Crystals that contain sulfur: effective hole mass and band gap

Each of the 7 crystals that contain sulfur in the table was calculated with PBEsol in the unnamed plane-wave code, and the columns give the effective hole mass and band gap that came out.

| crystal | hole mass (mₑ) | band gap (eV) |
|---|---|---|
| NaInS2 (Pna2_1) | 0.733 | 2.07 |
| LaSc2S4I (P4/mmm) | 0.610 | 0.69 |
| Zn3PbS4 (P3m1) | 0.592 | 0.67 |
| MgBe3SeS3 (R3m) | 0.538 | 1.36 |
| In2TeS (Pmn2_1) | 0.467 | 0.56 |
| MgCd2Se2S (Cmc2_1) | 0.381 | 1.37 |
| SnCS4 (C2/m) | 0.200 | 0.95 |

The effective hole mass does not follow the band gap in any clear way across these crystals. The band gap spans the range from 0.56 eV for In2TeS to 2.07 eV for NaInS2.